Below are calculated values for 8 films with (10-10) faces. The table gives the ionisation energy and electron affinity, computed with rSCAN in GPAW. The structures used here were relaxed with PBEsol before these calculations were made.

| crystal | crystal structure | film | ionisation energy (eV) | electron affinity (eV) |
|---|---|---|---|---|
| LiGaS2(10-10) | P-3m1 | 18.3 Å | 6.7 | 5.0 |
| GaInCu2O4(10-10) | P-3m1 | 8.2 Å | 5.1 | 4.5 |
| BP(10-10) | wurtzite | 11.0 Å | 5.2 | 4.5 |
| GaAs(10-10) | wurtzite | 13.8 Å | 5.2 | 4.0 |
| GaP(10-10) | – | 10 Å, P at the surface | 5.6 | 3.9 |
| AlP(10-10) | wurtzite | 16.7 Å | 6.0 | 3.9 |
| Sc2GaInO6(10-10) | P-3m1 | 8.7 Å | 6.2 | 3.7 |
| Ge(10-10) | P6_3/mmc | 10.4 Å, H-capped | 4.5 | 3.6 |

Of all crystals in the table, LiGaS2(10-10) has the largest electron affinity and Ge(10-10) the smallest. No clear link between the electron affinity and the ionisation energy appears in these results.